# The mean nearest-neighbour distance, band gap and ionisation energy of sheets that contain selenium

The table below lists the mean nearest-neighbour distance, band gap and ionisation energy of 11 sheets that contain selenium, calculated with HSE06+D3 in VASP 6.6.1.

| crystal | form | mean nearest-neighbour distance (Å) | band gap (eV) | ionisation energy (eV) |
|---|---|---|---|---|
| AsSe2 | single layer | 2.362 | 2.629 | 5.82 |
| Al2Se5 | 4 layers | 2.404 | 2.236 | 5.91 |
| Ga2Se5 | single layer | 2.418 | 2.331 | 5.98 |
| Mg2Al2Se5 | 2 layers | 2.451 | 2.247 | 5.47 |
| AlIn2Se3 | single layer | 2.492 | 2.793 | 6.48 |
| SbSe2 | 4 layers | 2.498 | 1.321 | 5.13 |
| Hf2TiSe4S2 | 2 layers | 2.546 | 0.904 | 6.04 |
| BiSe2 | 3 layers | 2.569 | 1.429 | 5.23 |
| HfSe2 | 2 layers | 2.662 | 1.190 | 6.08 |
| ZrSn3Se8 | 2 layers | 2.687 | 0.790 | 6.44 |
| Sb2Te2Se | 2 layers | 2.903 | 0.746 | 5.12 |

Within this table, the ionisation energy and the band gap show no clear relation to each other.